# Crystals of space group Pm-3m that contain ruthenium: calculated lattice parameter a and formation energy

The lattice parameter a and formation energy of 6 crystals of space group Pm-3m that contain ruthenium have been calculated with r2SCAN, using VASP. The results are collected in the following table.

| crystal | a (Å) | formation energy (eV/atom) |
|---|---|---|
| Al8Pt7Ru | 6.1025 | −0.99 |
| Al8Pt5Ru3 | 6.0424 | −0.98 |
| Al8Pt3Ru5 | 5.9924 | −0.98 |
| CoRu3Si8 | 5.5611 | −0.29 |
| Ru3SnC | 4.0720 | 0.03 |
| RhRu3N | 3.9731 | 0.28 |

The smallest lattice parameter a was calculated for RhRu3N and the largest for Al8Pt7Ru, with values of 3.9731 Å and 6.1025 Å respectively. Crystals with a larger lattice parameter a tend to have a lower formation energy. Averaged over the 3 crystals that contain platinum, the lattice parameter a is 6.0458 Å, while the remaining crystals average 4.5354 Å.